We look at 8 crystals that contain germanium in this table. The volume per atom, formation energy and density were calculated with rev-vdW-DF2, using VASP.

```json
[
  {"crystal": "GeSnTe2", "structure": "P4/nmm", "volume per atom (Å³)": 29.85, "formation energy (eV/atom)": 0.034, "density (g/cm³)": 6.211},
  {"crystal": "Ga2Ge2Te5", "structure": "R3m", "volume per atom (Å³)": 27.35, "formation energy (eV/atom)": -0.153, "density (g/cm³)": 6.226},
  {"crystal": "V2Ge2Te5", "structure": "P-3m1", "volume per atom (Å³)": 25.75, "formation energy (eV/atom)": -0.099, "density (g/cm³)": 6.343},
  {"crystal": "Ge3SnSe4", "structure": "P2_1/m", "volume per atom (Å³)": 24.60, "formation energy (eV/atom)": -0.292, "density (g/cm³)": 5.505},
  {"crystal": "Sc2Ge2SeS4", "structure": "P3m1", "volume per atom (Å³)": 21.12, "formation energy (eV/atom)": -1.201, "density (g/cm³)": 3.864},
  {"crystal": "GePbO2", "structure": "P4/nmm", "volume per atom (Å³)": 17.62, "formation energy (eV/atom)": -1.180, "density (g/cm³)": 7.346},
  {"crystal": "GeSnO2", "structure": "Pnma", "volume per atom (Å³)": 16.55, "formation energy (eV/atom)": -1.341, "density (g/cm³)": 5.601},
  {"crystal": "WSi2GeO8", "structure": "I-42m", "volume per atom (Å³)": 12.37, "formation energy (eV/atom)": -2.001, "density (g/cm³)": 4.930}
]
```

In most cases a larger volume per atom goes with a higher formation energy. The tendency does not always hold. For Ga2Ge2Te5 the volume per atom is 27.35 Å³, for V2Ge2Te5 it is 25.75 Å³. The formation energy of Ga2Ge2Te5 is −0.153 eV/atom, which is lower than the −0.099 eV/atom of V2Ge2Te5. Of all crystals here, GeSnTe2 has the largest volume per atom: 29.85 Å³. WSi2GeO8 has the smallest volume per atom: 12.37 Å³.